### Films with (110) faces that contain oxygen and their band gap, ionisation energy, electron affinity and surface energy

The table lists 10 films with (110) faces that contain oxygen together with their band gap, ionisation energy, electron affinity and surface energy, as calculated with PBE in SIESTA 5.4.2.

| crystal | crystal structure | film | band gap (eV) | ionisation energy (eV) | electron affinity (eV) | surface energy (J/m²) |
|---|---|---|---|---|---|---|
| BaWO4(110) | I4_1/amd | 8.5 Å | 4.217 | 6.6 | 2.40 | 0.461 |
| Nb2O5(110) | C2/m | 3.7 Å | 2.383 | 6.5 | 4.13 | 0.568 |
| Ta2O5(110) | Cmmm | 3.7 Å | 2.746 | 6.6 | 3.88 | 0.574 |
| Mg2CdO3(110) | I4/mmm | 4.4 Å | 1.422 | 4.5 | 3.08 | 0.761 |
| HfSnO4(110) | C2/m | 11.3 Å | 2.049 | 7.1 | 5.02 | 0.843 |
| Mg3Zn2O5(110) | I4/mmm | 8.6 Å | 2.261 | 4.9 | 2.67 | 0.911 |
| Ba2YTaO6(110) | Fm-3m | 12.0 Å | 2.714 | 4.9 | 2.17 | 1.345 |
| Ge2N2O(110) | Imm2 | 8.8 Å | 1.676 | 6.7 | 5.03 | 1.467 |
| TiO2(110) | I4_1/amd | 4.0 Å | 1.805 | 5.7 | 3.94 | 1.486 |
| ZrO2(110) | I4_1/amd | 4.2 Å | 2.641 | 5.0 | 2.36 | 1.699 |

As a rough rule here, the larger the electron affinity, the higher the ionisation energy. The trend does not hold for Mg2CdO3(110) compared with ZrO2(110). With 3.08 eV against 2.36 eV, Mg2CdO3(110) has the larger electron affinity, but its ionisation energy of 4.5 eV is lower than that of ZrO2(110), which is 5.0 eV.